### Density and mean nearest-neighbour distance for crystals of space group P3m1

For 11 crystals of space group P3m1 we calculated the density and mean nearest-neighbour distance with PET-MAD-S 1.6 in UPET 0.3.1. The values are set out in the following table. The mean atomic mass is not a calculated result: it follows directly from the chemical formula.

\begin{tabular}{lrrr}
\hline
crystal & density (g/cm³) & mean atomic mass (u) & mean nearest-neighbour distance (Å) \\
\hline
Mg4SiGeO8 & 3.615 & 23.28 & 1.80 \\
Si3C & 2.748 & 24.07 & 2.02 \\
Mg3ZnO4 & 3.544 & 25.29 & 1.97 \\
Na4PNCl2 & 2.084 & 25.98 & 2.46 \\
Si3SnO8 & 2.368 & 27.58 & 1.63 \\
YAlInN3 & 6.421 & 45.45 & 2.24 \\
WSiC2 & 8.581 & 58.99 & 1.92 \\
AlGa3Sb2As2 & 5.054 & 78.69 & 2.51 \\
Ge5Sn & 5.318 & 80.31 & 2.49 \\
CuBiS2 & 5.953 & 84.16 & 2.42 \\
Ga3In2BSb6 & 5.630 & 98.35 & 2.60 \\
\hline
\end{tabular}

The data suggest that the mean atomic mass is generally higher for crystals with a larger mean nearest-neighbour distance. Si3C and Si3SnO8 are an exception: the mean nearest-neighbour distance of Si3C is larger (2.02 Å against 1.63 Å), but its mean atomic mass of 24.07 u is lower than that of Si3SnO8 (27.58 u). For mean nearest-neighbour distance, the extremes are Ga3In2BSb6 at 2.60 Å and Si3SnO8 at 1.63 Å, the former being the largest and the latter the smallest in the table.